Crystals that contain indium: effective hole mass and formation energy

We calculated the effective hole mass and formation energy of 9 crystals that contain indium with LDA, using SIESTA 5.4.2. The results are shown in the table below.

| crystal | structure | hole mass (mₑ) | formation energy (eV/atom) |
|---|---|---|---|
| LiInS2 | P3m1 | 0.739 | −0.988 |
| Sc4InN5 | Immm | 0.423 | −2.080 |
| InBiSe3 | R3m | 0.323 | −0.477 |
| AlGa3In4N8 | Pm | 0.316 | −0.694 |
| Al3InSe4 | Cm | 0.306 | −0.667 |
| Ga3InSe2S2 | P3m1 | 0.230 | −0.648 |
| AlGaIn3P5 | R3m | 0.194 | −0.297 |
| ZnInPTe | R3m | 0.147 | −0.239 |
| Al2GaIn2As5 | C2 | 0.119 | −0.354 |

As a rule, crystals with a larger effective hole mass have a lower formation energy, though the rule does not hold in every case. We can see an exception when we compare InBiSe3 with Al3InSe4. InBiSe3 has the larger effective hole mass (0.323 mₑ against 0.306 mₑ), and yet its formation energy of −0.477 eV/atom is higher than the −0.667 eV/atom of Al3InSe4. Among these crystals, the formation energy is highest for ZnInPTe, where it reaches −0.239 eV/atom. It is lowest for Sc4InN5, at −2.080 eV/atom.